### Band gaps for a set of crystals of space group R-3m that contain selenium

We calculated the band gaps for 10 crystals of space group R-3m that contain selenium and collected the results in the table below. The method was r2SCAN, and the program was VASP. All structures had been relaxed with PBEsol before we ran the calculations described here. Note for beginners: the mean atomic mass was obtained from the chemical formula alone, not from the calculations.

```
crystal     mean atomic mass (u)  band gap (eV)
K2CdSe2O6                     40            4.5
Rb2CdSe2O6                    49            4.5
Mn2SeS                        55            1.2
Cs2CdSe2O6                    57            4.4
Zr2SeN                        69            0.0
PtSn3Se2S6                    75            0.8
ZnCdSe2                       84            0.0
Y2TeSe                        96            0.0
TlBiSe2                      143            0.2
Bi4Se3                       153            0.0
```

The 3 crystals that contain oxygen had a mean band gap of 4.5 eV. For the other crystals the mean was 0.3 eV. The mean atomic mass and the band gap tended to move in opposite directions. Crystals whose mean atomic mass was higher mostly had a band gap that was smaller. The trend did not hold for every pair. TlBiSe2 had the higher mean atomic mass (143 u against 69 u), yet its band gap (0.2 eV) was larger than that of Zr2SeN (0.0 eV).